**Computed Debye temperature and lattice parameter a in crystals with the half-Heusler structure**

In this table you will find 15 crystals with the half-Heusler structure. I computed their Debye temperature and lattice parameter a with SevenNet-0, running SevenNet 0.13.0.

```
crystal  elastic Debye temperature (K)   a (Å)
MgHgBi                           69.47  7.0217
KInPd                           159.00  6.9521
KInRh                           204.17  6.8278
KInIr                           192.59  6.8234
AlInAu                          125.40  6.3914
YNiSb                           259.86  6.3643
ScNiSb                          274.12  6.1248
TiNiSb                          317.90  5.9527
TiRhAs                          248.83  5.9185
TiFeSb                          335.90  5.9108
TiAlCu                          344.03  5.8100
HfCoSi                          330.06  5.7745
CoMoSi                          259.63  5.5276
AlCoNi                          338.00  5.4764
VNiSi                           374.08  5.4631
```

Of the crystals in the table, VNiSi has the highest Debye temperature (374.08 K) and MgHgBi the lowest (69.47 K). On the whole, crystals with a larger lattice parameter a have a lower Debye temperature, though the rule is not strict. Not every pair fits. For TiNiSb and CoMoSi the lattice parameter a is 5.9527 Å and 5.5276 Å, the Debye temperature 317.90 K and 259.63 K, so TiNiSb has the higher Debye temperature in spite of its larger lattice parameter a. A near match in lattice parameter a, 6.3914 Å for AlInAu and 6.3643 Å for YNiSb, does not carry over to the Debye temperature, which is 125.40 K and 259.86 K. If I average the Debye temperature over the 4 crystals that contain indium, I get 170.29 K. For the rest the mean is 286.53 K.